The table lists ionisation energy, minimum direct gap and electron affinity for 9 films that contain phosphorus, calculated with LDA in CP2K. Structures were relaxed beforehand with PBE.

| crystal | crystal structure | film | ionisation energy (eV) | minimum direct gap (eV) | electron affinity (eV) |
|---|---|---|---|---|---|
| Sc5PN4(001) | I4/m | 4.8 Å | 4.595 | 0.432 | 4.163 |
| K4ZnP2(11-20) | R-3m | 5.7 Å | 2.332 | 0.565 | 1.767 |
| Ga5As3P2(11-20) | R3m | 6.0 Å | 5.280 | 0.573 | 4.922 |
| AlTlAsP(010) | Pm | 14.6 Å | 5.247 | 0.651 | 4.609 |
| Al2Ga2AsP3(11-20) | R3m | 9.8 Å | 5.518 | 1.284 | 4.603 |
| Al2Ga2PN3(11-20) | P3m1 | 5.0 Å | 5.408 | 1.408 | 4.310 |
| BP(10-10) | wurtzite | 8.3 Å | 5.407 | 1.792 | 4.675 |
| AlP(11-20) | wurtzite | 15.5 Å | 5.831 | 1.859 | 3.997 |
| AlGaPN(11-20) | P3m1 | 3.5 Å | 5.675 | 2.312 | 3.366 |

At 2.312 eV, the minimum direct gap of AlGaPN(11-20) is the largest minimum direct gap in the table. At 0.432 eV, that of Sc5PN4(001) is the smallest minimum direct gap. On the whole, the minimum direct gap is larger where the ionisation energy is higher. Compared with BP(10-10), Al2Ga2AsP3(11-20) has the higher ionisation energy (5.518 eV against 5.407 eV), yet its minimum direct gap of 1.284 eV is smaller than the 1.792 eV of BP(10-10). Averaged over the 5 crystals that contain aluminium, the minimum direct gap is 1.503 eV. Over the others it is 0.841 eV.